**Maximum gap near the Fermi level, change in volume per atom and distance to the site's neighbours across point defects in crystals that contain selenium**

This table lists the maximum gap near the Fermi level, change in volume per atom and distance to the site's neighbours of 7 point defects in crystals that contain selenium. We calculate all values with LDA in the unnamed plane-wave code.

| crystal | crystal structure | defect | max. gap near the Fermi level (eV) | change in volume (%) | mean distance to neighbours (Å) |
|---|---|---|---|---|---|
| Mg2SeS | C2/m | Br-doped, −2.4% biaxial strain in the (11-20) plane, cell of 36 atoms | 1.734 | 1.42 | 2.77 |
| Li3PSeS3 | Cm | Cl-doped, cell of 64 atoms | 1.061 | 0.18 | 2.41 |
| ZnCdSe2 | P3m1 | As-doped, cell of 36 atoms | 0.626 | -0.35 | 2.42 |
| AlGaCu2Se4 | I-4 | As-doped, cell of 32 atoms | 0.556 | 0.00 | 2.34 |
| MoSe2 | P6_3/mmc | Br-doped, cell of 24 atoms | 0.522 | -0.38 | 2.58 |
| W2Se3S | P3m1 | Cl-doped, cell of 24 atoms | 0.412 | -0.68 | 2.47 |
| In4SeS5 | C2 | Ge-doped, cell of 40 atoms | 0.334 | -0.42 | 2.54 |

The maximum gap near the Fermi level ranges from 0.334 eV for Ge-doped In4SeS5 to 1.734 eV for Br-doped Mg2SeS. The data show a tendency for the maximum gap near the Fermi level to follow the change in volume per atom, so crystals with a larger change in volume per atom mostly show a larger maximum gap near the Fermi level. As-doped AlGaCu2Se4 breaks the pattern relative to As-doped ZnCdSe2. Its change in volume per atom is larger (0.00 % against -0.35 %), while its maximum gap near the Fermi level is smaller (0.556 eV against 0.626 eV).